### Volume per atom, effective hole mass and band gap for a set of crystals of space group R3m that contain germanium

Here you find 9 crystals of space group R3m that contain germanium with their volume per atom, effective hole mass and band gap, all calculated with r2SCAN using the unnamed plane-wave code. These results do not show that every crystal here can be made, and a few exist only on paper.

| crystal | volume per atom (Å³) | hole mass (mₑ) | band gap (eV) |
|---|---|---|---|
| GaInGeO4 | 13.237 | 4.536 | 1.570 |
| ZrHf2GeO8 | 10.406 | 1.098 | 2.807 |
| Ti2Pt2SiGe | 17.176 | 0.654 | 1.093 |
| Si7GeC8 | 10.526 | 0.594 | 1.719 |
| GeC | 11.905 | 0.431 | 2.280 |
| KGeI3 | 44.594 | 0.222 | 1.283 |
| CsKGe2I6 | 44.495 | 0.192 | 1.193 |
| Si7Ge3 | 20.840 | 0.182 | 0.742 |
| CsGeI3 | 44.568 | 0.172 | 1.146 |

No crystal in the table has a band gap above that of ZrHf2GeO8 (2.807 eV) or below that of Si7Ge3 (0.742 eV). Crystals with a larger volume per atom mostly have a smaller band gap. There are exceptions, such as KGeI3 and Ti2Pt2SiGe: KGeI3 has the larger volume per atom (44.594 Å³ against 17.176 Å³), yet its band gap is larger (1.283 eV against 1.093 eV). I find ZrHf2GeO8 and Si7GeC8 nearly matched in volume per atom (10.406 Å³, 10.526 Å³), while their band gap values (2.807 eV, 1.719 eV) are clearly different.